This table reports calculated maximum shift of a host atom, gap between filled and empty levels and outward shift of the neighbours for 14 selenium vacancies. All values come from rev-vdW-DF2 calculations performed in VASP.

| crystal | crystal structure | defect | max. shift of a host atom (Å) | gap between filled and empty levels (eV) | mean outward shift of neighbours (Å) |
|---|---|---|---|---|---|
| W3MoSe8 | P-6m2 | Se vacancy (site 1 of 4), cell of 35 atoms | 0.095 | 0.69 | -0.086 |
| WSe2 | P6_3/mmc | Se vacancy, cell of 23 atoms | 0.100 | 0.56 | -0.081 |
| Sb4Te2Se3S | Cm | Se vacancy (site 3 of 3), cell of 29 atoms | 0.480 | 0.48 | -0.144 |
| GeBiSbSe4 | R3m | Se vacancy (next to 3 Sb), cell of 27 atoms | 0.131 | 0.36 | -0.096 |
| Mo2Se3S | C2/m | Se vacancy (site 3 of 3), cell of 23 atoms | 0.054 | 0.19 | -0.045 |
| In2TeSe | P3m1 | Se vacancy (site 2 of 2), cell of 31 atoms | 0.236 | 0.13 | -0.235 |
| MoTeSe | P-6m2 | Se vacancy, cell of 23 atoms | 0.041 | 0.04 | -0.023 |
| WMoTeSe3 | P3m1 | Se vacancy (site 1 of 3), cell of 23 atoms | 0.042 | 0.02 | -0.034 |
| W3MoTe3Se5 | P3m1 | Se vacancy (site 2 of 5), cell of 35 atoms | 0.106 | 0.02 | 0.023 |
| PtSn3Se8 | P-3m1 | Se vacancy (site 2 of 4), cell of 35 atoms | 0.087 | 0.00 | 0.002 |
| Mo4Te4Se3S | Pm | Se vacancy (site 3 of 3), cell of 23 atoms | 0.057 | 0.00 | -0.032 |
| GeSb2Se4 | R3m | Se vacancy (next to 3 Ge), cell of 27 atoms | 0.368 | 0.00 | 0.153 |
| GeSnSe2S2 | C2/m | Se vacancy, cell of 35 atoms | 0.351 | 0.00 | 0.237 |
| W3MoTe4Se4 | P3m1 | Se vacancy (site 4 of 4), cell of 35 atoms | 0.045 | 0.00 | -0.043 |

Among the crystals in the table, the Se vacancy in GeSnSe2S2 has the largest outward shift of the neighbours, at 0.237 Å, and the Se vacancy in In2TeSe has the smallest outward shift of the neighbours, at -0.235 Å. An inverse relation between gap between filled and empty levels and outward shift of the neighbours is apparent. Crystals whose gap between filled and empty levels is larger generally have a smaller outward shift of the neighbours, though not in every case.

One departure from the trend concerns the Se vacancy in WSe2 and the Se vacancy in In2TeSe. With 0.56 eV against 0.13 eV, the Se vacancy in WSe2 has the larger gap between filled and empty levels, but its outward shift of the neighbours (-0.081 Å) is larger than that of the Se vacancy in In2TeSe (-0.235 Å). The comparison of the Se vacancy in W3MoTe3Se5 with the Se vacancy in W3MoTe4Se4 gives a further exception. With 0.02 eV, the gap between filled and empty levels of the Se vacancy in W3MoTe3Se5 is larger than the 0.00 eV of the Se vacancy in W3MoTe4Se4, whereas the outward shift of the neighbours of the Se vacancy in W3MoTe3Se5, at 0.023 Å, is larger than that of the Se vacancy in W3MoTe4Se4, at -0.043 Å.